The following 9 films with (110) faces were calculated with optB86b-vdW, using VASP 6.6.1. For each crystal the table shows the work function and density of states near the Fermi level. The crystal structures had been relaxed with r2SCAN before these calculations.

| crystal | crystal structure | film | work function (eV) | DOS within 0.2 eV of the Fermi level (states/eV per atom) |
|---|---|---|---|---|
| NiPtRu2(110) | Pmmm | 6.5 Å | 5.36 | 1.528 |
| Ta2NbIr(110) | Heusler | 9.0 Å | 4.78 | 0.793 |
| Al5Co2NiIr2(110) | P2/m | 10.6 Å | 4.59 | 0.549 |
| NbWGe4(110) | C2/m | 12.4 Å | 4.93 | 0.492 |
| ZrTiN2(110) | P4/mmm | 11.0 Å | 2.72 | 0.455 |
| LiBi(110) | P4/mmm | 14.2 Å | 3.95 | 0.430 |
| SrCu2Sb2(110) | P4/nmm | 9.0 Å | 4.18 | 0.429 |
| LiGa2Ir(110) | Heusler | 8.5 Å | 4.43 | 0.403 |
| LiIn(110) | CsCl type | 18.9 Å | 3.65 | 0.341 |

Crystals with a larger work function mostly have a higher density of states near the Fermi level as well, though this is a tendency and not a strict rule. Compare LiGa2Ir(110) with ZrTiN2(110). Although LiGa2Ir(110) has the larger work function (4.43 eV versus 2.72 eV), its density of states near the Fermi level of 0.403 states/eV per atom is lower than the 0.455 states/eV per atom of ZrTiN2(110).